This section collects the defect formation energy and maximum shift of a host atom of 11 point defects in crystals that contain titanium. Every value was obtained from PET-OMAD-S calculations carried out in UPET.

| crystal | crystal structure | defect | defect formation energy (eV) | max. shift of a host atom (Å) |
|---|---|---|---|---|
| TiCo2NiSi5 | Imm2 | Si vacancy (next to 3 Co, 1 Ni and 6 Si), cell of 35 atoms | 2.6 | 0.155 |
| Ti4Nb3Al9 | P4/mmm | Al vacancy (next to 8 Al and 4 Ti), cell of 31 atoms | 1.5 | 0.037 |
| Ti5CN4 | C2/m | N vacancy (site 1 of 2), cell of 29 atoms | 3.0 | 0.086 |
| TiCu | P4/nmm | Ti-on-Cu antisite, cell of 32 atoms | 0.7 | 0.071 |
| Ti5V3Si8 | Cmmm | Si vacancy (next to 4 Si, 6 Ti and 2 V), cell of 31 atoms | 1.9 | 0.134 |
| TiTa3Nb2N6 | Amm2 | Nb vacancy (site 1 of 2), cell of 23 atoms | 2.1 | 0.063 |
| TiAg | P4/nmm | Ag vacancy, cell of 31 atoms | 1.2 | 0.065 |
| Ti7NiSi8 | Cm | Ti vacancy (site 4 of 5), cell of 31 atoms | 3.0 | 0.300 |
| Hf3TiN4 | Pm-3m | Ti vacancy, cell of 31 atoms | 2.1 | 0.087 |
| Ti4Al7Pt | Pmmm | Ti vacancy (next to 10 Al and 2 Ti), cell of 23 atoms | 2.1 | 0.116 |
| Ti | fcc | H interstitial, cell of 28 atoms | −0.8 | 0.029 |

In these crystals, a larger maximum shift of a host atom generally goes along with a higher defect formation energy. Comparing the Si vacancy in Ti5V3Si8 with the N vacancy in Ti5CN4 shows a departure from the tendency: the Si vacancy in Ti5V3Si8 has the larger maximum shift of a host atom (0.134 Å versus 0.086 Å) but the lower defect formation energy (1.9 eV versus 3.0 eV).

Among all entries, the largest maximum shift of a host atom is found for the Ti vacancy in Ti7NiSi8 and the smallest maximum shift of a host atom for the H interstitial in Ti, with values of 0.300 Å and 0.029 Å respectively. The 3 crystals that contain silicon have a mean maximum shift of a host atom of 0.196 Å, while the mean for the remaining crystals is 0.069 Å.

Defect energies are stated for neutral defects, with atoms exchanged with the pure elements.